### Table of minimum direct gap and ionisation energy for films that contain sulfur

The table below lists the minimum direct gap and ionisation energy of 8 films that contain sulfur, calculated with PBE+D3 in SIESTA 5.4.2. The geometries come from an earlier relaxation with PBE.

```json
[
  {"crystal": "Au2S3(010)", "crystal structure": "Fdd2", "film": "7.2 Å", "minimum direct gap (eV)": 0.553, "ionisation energy (eV)": 5.3},
  {"crystal": "Cd3TeSeS(010)", "crystal structure": "Imm2", "film": "8.8 Å", "minimum direct gap (eV)": 1.333, "ionisation energy (eV)": 5.4},
  {"crystal": "AlGa3S6(010)", "crystal structure": "Cm", "film": "3.7 Å", "minimum direct gap (eV)": 1.384, "ionisation energy (eV)": 5.5},
  {"crystal": "ZnHgTeS(11-20)", "crystal structure": "R3m", "film": "4.3 Å", "minimum direct gap (eV)": 2.079, "ionisation energy (eV)": 5.5},
  {"crystal": "Zn2TeS(11-20)", "crystal structure": "R3m", "film": "4.1 Å", "minimum direct gap (eV)": 3.097, "ionisation energy (eV)": 5.7},
  {"crystal": "ZnCdHgS3(010)", "crystal structure": "Cm", "film": "8.1 Å", "minimum direct gap (eV)": 1.693, "ionisation energy (eV)": 5.8},
  {"crystal": "Zn4CdSe4S(100)", "crystal structure": "Imm2", "film": "6.1 Å", "minimum direct gap (eV)": 2.103, "ionisation energy (eV)": 5.8},
  {"crystal": "Si2SO3(001)", "crystal structure": "–", "film": "7 Å, S at the surface", "minimum direct gap (eV)": 2.972, "ionisation energy (eV)": 6.8}
]
```

Among these crystals, Zn2TeS(11-20) shows the largest minimum direct gap (3.097 eV), while Au2S3(010) shows the smallest (0.553 eV). As a rule, though with some exceptions, the minimum direct gap is larger for crystals whose ionisation energy is higher. The tendency does not hold for ZnCdHgS3(010) and Zn2TeS(11-20): ZnCdHgS3(010) has the higher ionisation energy of the two, 5.8 eV against 5.7 eV, but its minimum direct gap, 1.693 eV, is smaller than that of Zn2TeS(11-20), 3.097 eV.